Calculated outward shift of the neighbours, maximum shift of a host atom and defect formation energy of point defects in crystals that contain indium

The table below lists the outward shift of the neighbours, maximum shift of a host atom and defect formation energy of 10 point defects in crystals that contain indium, all of which were calculated with PET-OMat-S in UPET 0.3.1.

| crystal | crystal structure | defect | mean outward shift of neighbours (Å) | max. shift of a host atom (Å) | defect formation energy (eV) |
|---|---|---|---|---|---|
| AlInCu2O4 | Pnnm | In-on-Al antisite, cell of 32 atoms | 0.18 | 0.2 | 3.83 |
| In4Sb2AsP | P-42m | P-on-Sb antisite, cell of 32 atoms | -0.20 | 0.2 | -0.19 |
| Al3GaIn4Se12 | R3 | In vacancy (site 3 of 4), cell of 39 atoms | -0.13 | 0.4 | 3.18 |
| YSc2InN4 | R3m | Y vacancy, cell of 31 atoms | 0.13 | 0.1 | 7.82 |
| MgAlInO4 | R3m | In-on-Mg antisite, cell of 28 atoms | 0.10 | 0.1 | 4.24 |
| AlGaIn2P4 | R3m | P vacancy (next to 1 Ga and 3 In), cell of 31 atoms | -0.12 | 0.2 | 1.99 |
| YSc3In2N6 | Pmm2 | N vacancy (site 5 of 6), cell of 23 atoms | -0.01 | 0.2 | 2.08 |
| Ga3In3SbAs5 | P3m1 | Ga vacancy (site 2 of 3), cell of 35 atoms | -0.53 | 2.2 | 0.86 |
| GaInCu2O4 | P-3m1 | Ga-on-Cu antisite, cell of 32 atoms | 0.03 | 0.1 | 0.02 |
| Al3InSb4 | P-43m | Al-on-In antisite, cell of 32 atoms | -0.12 | 0.1 | -0.13 |

Among these crystals, the Y vacancy in YSc2InN4 has the highest defect formation energy, at 7.82 eV, while the P-on-Sb antisite in In4Sb2AsP has the lowest, at -0.19 eV. As the defect formation energy becomes higher, the outward shift of the neighbours generally becomes larger as well, though a few crystals may depart from this pattern. Against this trend, the In vacancy in Al3GaIn4Se12 combines a higher defect formation energy than the Ga-on-Cu antisite in GaInCu2O4 (3.18 eV versus 0.02 eV) with an outward shift of the neighbours that is smaller (-0.13 Å versus 0.03 Å). Defect energies are reported for neutral defects, with atoms exchanged against the pure elements.